Calculated density and elastic constant C13 for crystals that contain gallium

Here are 10 crystals that contain gallium, and for each one we've got the density and elastic constant C13, computed with PBEsol using VASP 6.6.1.

| crystal | structure | density (g/cm³) | C13 (GPa) |
|---|---|---|---|
| SrLi2Ga2 | I4/mmm | 3.748 | 19.1 |
| GaIn5SbP5 | P3m1 | 4.917 | 34.2 |
| AlGaIn3As5 | R3m | 5.207 | 33.7 |
| AlGaO3 | R3c | 5.273 | 123.1 |
| AlGa5As2N4 | P3m1 | 5.526 | 76.8 |
| Al2GaNi2 | P3m1 | 5.964 | 68.4 |
| Ga2O3 | R-3c | 6.395 | 130.2 |
| Ga3InN4 | P-4m2 | 6.409 | 138.1 |
| ScGaIn2N4 | R-3m | 7.255 | 99.2 |
| AlGaHgO4 | R3m | 7.519 | 129.3 |

The range of elastic constant C13 runs from 19.1 GPa for SrLi2Ga2 up to 138.1 GPa for Ga3InN4. In most cases, a crystal with a higher density also has a higher elastic constant C13. One exception is Al2GaNi2 against AlGaO3: Al2GaNi2 has the higher density (5.964 g/cm³ versus 5.273 g/cm³), but its elastic constant C13 is lower, 68.4 GPa versus 123.1 GPa.